### Computed volume per atom and band gap of selected crystals that contain fluorine

The following table gives calculated volume per atom and band gap for 6 crystals that contain fluorine. The calculations used revPBE+D3 and were carried out with SIESTA. The column of mean atomic mass is computed from composition, not from the calculations.

\begin{tabular}{lrrrr}
\hline
crystal & structure & mean atomic mass (u) & volume per atom (Å³) & band gap (eV) \\
\hline
RbCdF3 & cubic perovskite & 51 & 18.62 & 3.354 \\
ZnF2 & Pbcn & 34 & 11.60 & 4.245 \\
Cd3Br2Cl2F2 & Fmmm & 67 & 29.83 & 2.159 \\
CsRbCd2F6 & Fm-3m & 56 & 19.10 & 3.378 \\
BiF3 & Fm-3m & 66 & 12.26 & 3.783 \\
BiF3 & P6\_3/mmc & 66 & 13.53 & 5.016 \\
\hline
\end{tabular}

The band gap ranges from 2.159 eV for Cd3Br2Cl2F2 to 5.016 eV for BiF3 (P6_3/mmc). As a tendency, the band gap is smaller for crystals whose volume per atom is larger. CsRbCd2F6 and RbCdF3 run against the tendency: with a volume per atom of 19.10 Å³ against 18.62 Å³, CsRbCd2F6 has the larger volume per atom, whereas its band gap, 3.378 eV against 3.354 eV, is larger. Separating the 3 crystals that contain cadmium from the others gives mean values of the band gap of 2.964 eV and 4.348 eV, respectively.